The birefringence, basal-plane lattice thermal conductivity at 300 K and elastic constant C12 of 6 crystals that contain oxygen are listed in the table below. All values were calculated at the PBEsol level with Quantum ESPRESSO 7.5.

```
crystal           birefringence, extraordinary less ordinary index  basal-plane lattice thermal conductivity at 300 K (W/(m K))  C12 (GPa)
SiO2 (rutile)                                               0.0475                                                           62      197.0
BeO (wurtzite)                                              0.0198                                                          362      127.3
MgO (wurtzite)                                              0.0314                                                           87      102.3
Mg2ZnO3 (I4/mmm)                                           −0.0254                                                           20       71.4
LiBO2 (I-42d)                                               0.0214                                                           32       42.4
SrHgO2 (R-3m)                                               0.2883                                                            9       34.1
```

Of all entries, SiO2 shows the highest elastic constant C12 (197.0 GPa) and SrHgO2 the lowest (34.1 GPa). In most cases, the elastic constant C12 is higher where the basal-plane lattice thermal conductivity at 300 K is higher. Contrary to this tendency, BeO has a higher basal-plane lattice thermal conductivity at 300 K than SiO2 (362 W/(m K) against 62 W/(m K)), while its elastic constant C12 is lower (127.3 GPa against 197.0 GPa).